Calculated minimum direct gaps for crystals of four elements

We consider 15 crystals of four elements. Their minimum direct gaps were calculated with Quantum ESPRESSO 7.5 at the PBEsol level and are listed below. Of the quantities listed, only the mean atomic mass is obtained from the formula rather than from the calculations.

| crystal | minimum direct gap (eV) | mean atomic mass (u) |
|---|---|---|
| Sc3In2BN6 (P3m1) | 1.10 | 38.28 |
| MgScTe2I (I-4m2) | 0.77 | 90.27 |
| SrCaTi2O6 (Cmcm) | 2.12 | 31.94 |
| AlGa2In2As5 (Imm2) | 0.18 | 77.07 |
| Al2InSb2As (Imm2) | 0.68 | 81.20 |
| AlGa3Cu4O8 (P-3m1) | 1.86 | 38.65 |
| Al2In4SbP5 (Pm) | 0.26 | 65.82 |
| Zn5TeSeS3 (Imm2) | 1.11 | 62.97 |
| Na2Li2I2O (I4/mmm) | 3.19 | 47.09 |
| Sc6AlInN8 (P-42m) | 2.15 | 32.72 |
| MgZn3HgS5 (R3m) | 0.90 | 58.13 |
| MgHgW2O8 (P2) | 2.51 | 60.05 |
| Y6AlInN8 (P-42m) | 0.64 | 49.21 |
| NaTa2AgO6 (R3) | 2.01 | 58.88 |
| Li14P2N6O3 (P-3) | 3.98 | 11.65 |

A tendency can be seen in the table: a larger minimum direct gap mostly comes with a lower mean atomic mass. MgHgW2O8 and Sc3In2BN6 form an exception: with minimum direct gap values of 2.51 eV and 1.10 eV, the mean atomic mass of MgHgW2O8 (60.05 u) is higher than that of Sc3In2BN6 (38.28 u). Li14P2N6O3 shows the largest minimum direct gap in the table (3.98 eV), while the smallest belongs to AlGa2In2As5 (0.18 eV). For the 6 crystals that contain oxygen, the minimum direct gap averages 2.61 eV, against 0.87 eV for the other crystals.